### Calculated maximum atomic spin moment and maximum gap near the Fermi level of point defects in crystals that contain aluminium

For 9 point defects in crystals that contain aluminium, the table lists maximum atomic spin moment and maximum gap near the Fermi level as calculated at the PBEsol level in the unnamed plane-wave code.

```json
[
  {"crystal": "BaAl2B2O7", "crystal structure": "R32", "defect": "Ba vacancy, cell of 47 atoms", "max. spin moment of an atom (μB)": 0.139, "max. gap near the Fermi level (eV)": 4.83},
  {"crystal": "RbKAlAgF6", "crystal structure": "F-43m", "defect": "K vacancy, cell of 39 atoms", "max. spin moment of an atom (μB)": 0.176, "max. gap near the Fermi level (eV)": 3.52},
  {"crystal": "Al3GaO6", "crystal structure": "Cm", "defect": "close pair of N dopants, cell of 30 atoms", "max. spin moment of an atom (μB)": 0.634, "max. gap near the Fermi level (eV)": 2.77},
  {"crystal": "ScAlIn2O6", "crystal structure": "R3", "defect": "Zn-doped, cell of 40 atoms", "max. spin moment of an atom (μB)": 0.113, "max. gap near the Fermi level (eV)": 2.51},
  {"crystal": "YAlO3", "crystal structure": "Pnma", "defect": "Pb-doped, cell of 40 atoms", "max. spin moment of an atom (μB)": 0.206, "max. gap near the Fermi level (eV)": 2.45},
  {"crystal": "AlGa2N3", "crystal structure": "Imm2", "defect": "N vacancy (next to 1 Al and 3 Ga), cell of 29 atoms", "max. spin moment of an atom (μB)": 0.054, "max. gap near the Fermi level (eV)": 2.09},
  {"crystal": "Al2SeS", "crystal structure": "–", "defect": "As-doped, sheet, cell of 32 atoms", "max. spin moment of an atom (μB)": 0.197, "max. gap near the Fermi level (eV)": 1.17},
  {"crystal": "AlN", "crystal structure": "zinc blende", "defect": "Mn-doped, cell of 54 atoms", "max. spin moment of an atom (μB)": 3.085, "max. gap near the Fermi level (eV)": 1.00},
  {"crystal": "Al2CuAsSe2", "crystal structure": "I-4m2", "defect": "Bi-doped, cell of 30 atoms", "max. spin moment of an atom (μB)": 0.159, "max. gap near the Fermi level (eV)": 0.26}
]
```

At the top end of maximum gap near the Fermi level is the Ba vacancy in BaAl2B2O7 with 4.83 eV. At the bottom end is Bi-doped Al2CuAsSe2 with 0.26 eV. For these crystals, maximum atomic spin moment and maximum gap near the Fermi level appear unrelated. I find a mean maximum gap near the Fermi level of 3.14 eV for the 4 crystals that contain oxygen and of 1.61 eV for the remainder.